**Log entry: outward shift of the neighbours, maximum shift of a host atom and defect formation energy of oxygen vacancies in crystals that contain oxygen**

The numbers in this table are calculated, not measured: outward shift of the neighbours, maximum shift of a host atom and defect formation energy for 11 oxygen vacancies in crystals that contain oxygen, from SevenNet-l3i5 runs in SevenNet.

```
crystal     crystal structure                                                     defect  mean outward shift of neighbours (Å)  max. shift of a host atom (Å)  defect formation energy (eV)
HfTiGe2O8                Immm  O vacancy (next to 1 Ge, 1 Hf and 1 Ti), cell of 35 atoms                                  −0.1                           0.62                          4.75
Ag2O                CdI2 type                                O vacancy, cell of 26 atoms                                  −0.1                           0.48                         −0.90
Ba2In2O5                 Ima2                  O vacancy (site 1 of 3), cell of 35 atoms                                  −0.3                           0.37                          3.41
TiSiN2O                    Cc                                O vacancy, cell of 29 atoms                                  −0.2                           0.28                          6.21
BiAsO4                 P2_1/c                  O vacancy (site 3 of 4), cell of 23 atoms                                  −0.2                           0.23                          1.41
Cu6SnO8                 Fm-3m                                O vacancy, cell of 29 atoms                                  −0.1                           0.22                          1.88
Li2Al3AgO6               C2/m                  O vacancy (site 3 of 3), cell of 35 atoms                                  −0.1                           0.21                          7.24
CaCuO2                 P4/mmm                                O vacancy, cell of 31 atoms                                   0.0                           0.16                          2.09
SrCu2O3                  Cmmm                  O vacancy (6-fold site), cell of 35 atoms                                   0.0                           0.11                          2.66
Ba2HfNbO6              P4/mmm        O vacancy (next to 1 Hf and 1 Nb), cell of 29 atoms                                   0.0                           0.10                          6.15
Y3ScO6                     R3                  O vacancy (site 1 of 2), cell of 29 atoms                                   0.0                           0.08                          7.18
```

The O vacancy in HfTiGe2O8 comes out with the largest maximum shift of a host atom, 0.62 Å. The smallest maximum shift of a host atom belongs to the O vacancy in Y3ScO6, at 0.08 Å. In most cases the crystal with the larger outward shift of the neighbours has the smaller maximum shift of a host atom. Not every pair follows it. For the O vacancy in HfTiGe2O8 the outward shift of the neighbours is −0.1 Å and for the O vacancy in TiSiN2O it is −0.2 Å, but the maximum shift of a host atom of the O vacancy in HfTiGe2O8 (0.62 Å) is larger than that of the O vacancy in TiSiN2O (0.28 Å). All defects here are neutral. Their energies refer to atoms exchanged with the pure elements.